**Crystals that contain zirconium: Young's modulus, maximum zone-centre phonon frequency without LO shift and bulk modulus**

Below are the Young's modulus, maximum zone-centre phonon frequency without LO shift and bulk modulus of 20 crystals that contain zirconium, each calculated with EAM using LAMMPS.

\begin{tabular}{lrrrr}
\hline
crystal & structure & Young's modulus (GPa) & max. phonon at Γ, no LO shift (cm⁻¹) & bulk modulus (GPa) \\
\hline
Zr2Ti3 & R-3m & 65 & 239 & 105.57 \\
ZrAg5 & P4/mmm & 71 & 191 & 99.07 \\
ZrPd6Mo & Pmm2 & 78 & 214 & 158.70 \\
Zr3Al3NiCu2 & P-62m & 86 & 348 & 119.45 \\
ZrAlAg & Imma & 95 & 374 & 119.97 \\
ZrCu6Mo & Pmm2 & 97 & 278 & 96.76 \\
ZrCu6W & Pmm2 & 97 & 284 & 101.03 \\
ZrAg5 & F-43m & 99 & 279 & 106.80 \\
ZrTiCu2 & P4/mmm & 111 & 251 & 118.98 \\
Zr2Ta & P3m1 & 113 & 204 & 130.17 \\
ZrPd5 & F-43m & 129 & 307 & 184.69 \\
ZrTa & Cmmm & 140 & 195 & 148.01 \\
ZrNi3 & Cu3Au type & 146 & 307 & 134.19 \\
Zr2Co3Ni & R-3m & 170 & 378 & 159.80 \\
Zr2FeNi3 & R-3m & 191 & 382 & 162.24 \\
Zr4Fe3Mo5 & C2/m & 228 & 336 & 204.94 \\
ZrMo2 & cubic Laves & 238 & 312 & 227.36 \\
ZrFe2 & cubic Laves & 263 & 399 & 209.20 \\
ZrW2Mo & P2/m & 275 & 266 & 230.79 \\
ZrTaW2Mo4 & R-3m & 276 & 238 & 241.76 \\
\hline
\end{tabular}

As a rule, the Young's modulus is higher where the bulk modulus is higher, with some exceptions. Compare ZrPd6Mo with ZrTiCu2: ZrPd6Mo has the higher bulk modulus (158.70 GPa versus 118.98 GPa), but a Young's modulus (78 GPa) that is lower than that of ZrTiCu2 (111 GPa). ZrPd6Mo and Zr2Co3Ni have nearly the same bulk modulus (158.70 GPa and 159.80 GPa), but clearly different Young's moduli: 78 GPa and 170 GPa. For Young's modulus, the range runs from 65 GPa for Zr2Ti3 up to 276 GPa for ZrTaW2Mo4. The 3 crystals that contain iron have a mean Young's modulus of 227 GPa. The others average 134 GPa.